### Crystals that contain germanium: calculated minimum direct gap, density and mean nearest-neighbour distance

This section collects the minimum direct gap, density and mean nearest-neighbour distance of 12 crystals that contain germanium. Every value was obtained from PBE+D3 calculations carried out in CP2K.

| crystal | structure | minimum direct gap (eV) | density (g/cm³) | mean nearest-neighbour distance (Å) |
|---|---|---|---|---|
| GePbC2 | P-4m2 | 1.13 | 8.4 | 2.0897 |
| PbGeO3 | R32 | 0.85 | 8.0 | 2.0714 |
| In2CdGeO6 | R3 | 0.98 | 6.8 | 2.0181 |
| MgIn2GeO6 | R3 | 1.79 | 6.1 | 1.9959 |
| Si2GeSnO8 | Pmmm | 1.90 | 5.5 | 1.8360 |
| GePbF8 | C2/m | 1.92 | 5.2 | 1.9075 |
| Ge3N4 | P6_3/m | 1.89 | 5.1 | 1.8540 |
| GeO2 | P4_2/nmc | 2.25 | 4.9 | 1.7973 |
| Si3Ge3N8 | R3 | 2.94 | 4.6 | 1.7718 |
| BaGeF6 | R-3m | 5.40 | 4.6 | 1.9660 |
| GeSiC2 | R3m | 2.20 | 4.4 | 1.7766 |
| SiGeO4 | Pc | 4.58 | 3.1 | 1.6578 |

- The density and the minimum direct gap broadly move in opposite directions. Where the density is higher, the minimum direct gap is usually smaller.
- Comparing Si3Ge3N8 with GeSiC2 shows a departure from the tendency: Si3Ge3N8 has the higher density (4.6 g/cm³ versus 4.4 g/cm³) but the larger minimum direct gap (2.94 eV versus 2.20 eV).
- The two ends of the range in minimum direct gap are marked by BaGeF6, with 5.40 eV, and by PbGeO3, with 0.85 eV.
- Separating the table into the 3 crystals that contain lead and the rest gives mean values of the minimum direct gap of 1.30 eV and 2.66 eV respectively.